This page lists the formation energy, density and mean nearest-neighbour distance of 11 crystals that contain phosphorus. I calculated all values with r2SCAN+SOC in the unnamed plane-wave code.

```
crystal       structure  formation energy (eV/atom)  density (g/cm³)  mean nearest-neighbour distance (Å)
BaNaP             P-62m                      -0.981             3.72                                 3.13
BaLiP             P-62m                      -1.033             3.74                                 3.04
B6Sb2PN3           P31m                       0.488             4.87                                 1.76
Ga4P3N            Pm-3m                       0.211             5.30                                 2.47
In3SbAsP           P3m1                      -0.296             5.33                                 2.63
Zr2Pb2P3Cl3       P-6m2                      -0.766             5.75                                 2.70
Ga4PN3            Pm-3m                       0.265             6.39                                 2.25
Ta2V2Si4As3P       I4mm                      -0.501             7.71                                 2.54
Th4AsP3Te4        I-42m                      -1.340             8.27                                 3.05
TaNbP2             Pmma                      -0.627             8.66                                 2.53
TaNbP2               Cm                      -1.064             8.80                                 2.53
```

Mean nearest-neighbour distance ranges from 1.76 Å for B6Sb2PN3 up to 3.13 Å for BaNaP. As a rule, the higher the formation energy, the smaller the mean nearest-neighbour distance, although the trend is not strict. One exception is Zr2Pb2P3Cl3: its formation energy is higher than that of TaNbP2 (Cm) (-0.766 eV/atom against -1.064 eV/atom), yet its mean nearest-neighbour distance is larger (2.70 Å against 2.53 Å). In3SbAsP and TaNbP2 (Pmma) likewise do not fit. Of the two, In3SbAsP has the higher formation energy, -0.296 eV/atom as opposed to -0.627 eV/atom, yet I get a mean nearest-neighbour distance of 2.63 Å for In3SbAsP, which is larger than the 2.53 Å of TaNbP2 (Pmma).